### Table of minimum direct gap and effective electron mass for crystals that contain antimony

I used CP2K 2026.2 with LDA to calculate the minimum direct gap and effective electron mass of 7 crystals that contain antimony. The table collects the results. All calculations start from structures that I relaxed earlier with PBE+D3(BJ). Unlike the other columns, the mean atomic mass comes from the formula, not from the calculations.

| crystal | minimum direct gap (eV) | electron mass (mₑ) | mean atomic mass (u) |
|---|---|---|---|
| Sb2Te3 (Pnma) | 0.36 | 0.20 | 125.26 |
| Bi2Sb2Te3S3 (Cm) | 0.37 | 0.16 | 114.05 |
| BiSbTe2S (R3m) | 0.53 | 0.32 | 123.60 |
| AgSbH4O4 (P2/m) | 0.93 | 0.51 | 29.77 |
| Sb2S3 (Pnma) | 1.09 | 0.53 | 67.94 |
| SbSI (Pnma) | 1.51 | 0.31 | 93.57 |
| SbPN2Cl4 (Cm) | 2.34 | 1.30 | 40.32 |

As a rule, the effective electron mass and the minimum direct gap rise together in this table, though not in every case. I note AgSbH4O4 and SbSI as one departure from the rule. The effective electron mass of AgSbH4O4 (0.51 mₑ) is larger than that of SbSI (0.31 mₑ), and still its minimum direct gap, 0.93 eV, is smaller than 1.51 eV.